Electron affinity, band gap and ionisation energy across a set of films with (11-20) faces that contain tellurium

For 10 films with (11-20) faces that contain tellurium, we calculated the electron affinity, band gap and ionisation energy with LDA in CP2K, and the results are listed in the table. Keep in mind that the structures were not relaxed with the same method: the relaxation was done with r2SCAN.

| crystal | crystal structure | film | electron affinity (eV) | band gap (eV) | ionisation energy (eV) |
|---|---|---|---|---|---|
| CdHg2Te2Se(11-20) | P3m1 | 9.2 Å | 4.4 | 0.9 | 5.299 |
| CdPb4Te4S(11-20) | R3m | 4.4 Å | 4.0 | 1.1 | 5.068 |
| ZnCdHgTe3(11-20) | P3m1 | 6.7 Å | 4.0 | 1.3 | 5.318 |
| Cd5Te4S(11-20) | R3m | 9.0 Å | 4.2 | 1.3 | 5.550 |
| MgHgTe2(11-20) | R3m | 6.9 Å | 4.1 | 1.4 | 5.449 |
| CdPbTeSe(11-20) | R3m | 6.4 Å | 3.6 | 1.5 | 5.139 |
| ZnHg4Te5(11-20) | R3m | 4.5 Å | 3.7 | 1.6 | 5.308 |
| MgCdTe2(11-20) | P3m1 | 6.9 Å | 3.7 | 2.1 | 5.829 |
| MgTe(11-20) | wurtzite | 11.4 Å | 3.6 | 2.5 | 6.125 |
| MgZn2Te3(11-20) | P3m1 | 4.4 Å | 3.2 | 2.6 | 5.766 |

The largest electron affinity in the table belongs to CdHg2Te2Se(11-20), at 4.4 eV, and the smallest to MgZn2Te3(11-20), at 3.2 eV. A larger electron affinity usually goes with a smaller band gap in this table. This is a tendency, and it has exceptions. The tendency does not hold everywhere. Take MgCdTe2(11-20) and CdPbTeSe(11-20): MgCdTe2(11-20) has the larger electron affinity, 3.7 eV against 3.6 eV, but its band gap of 2.1 eV is larger than the 1.5 eV of CdPbTeSe(11-20).